Computed with r2SCAN (VASP): mean nearest-neighbour distance and formation energy for 8 crystals that contain antimony.

| crystal | mean nearest-neighbour distance (Å) | formation energy (eV/atom) |
|---|---|---|
| SnSb (CsCl type) | 3.271 | 0.2589 |
| KAg2Sb (Heusler) | 3.131 | -0.0260 |
| BiSbTe3 (Immm) | 3.089 | -0.0137 |
| Ga2InSb3 (P3m1) | 2.685 | -0.2151 |
| AlGa2In2SbAs4 (Cm) | 2.508 | -0.3985 |
| MgSiSbAs (I2_12_12_1) | 2.502 | -0.2381 |
| TaBi2SbO8 (P2/c) | 1.952 | -1.7959 |
| SiSb2O7 (P6_3/m) | 1.811 | -1.6840 |

A higher formation energy usually goes with a larger mean nearest-neighbour distance. Compare BiSbTe3 and KAg2Sb: the formation energy of BiSbTe3 is higher (-0.0137 eV/atom against -0.0260 eV/atom), while its mean nearest-neighbour distance is smaller (3.089 Å against 3.131 Å). The highest formation energy belongs to SnSb (0.2589 eV/atom) and the lowest to TaBi2SbO8 (-1.7959 eV/atom).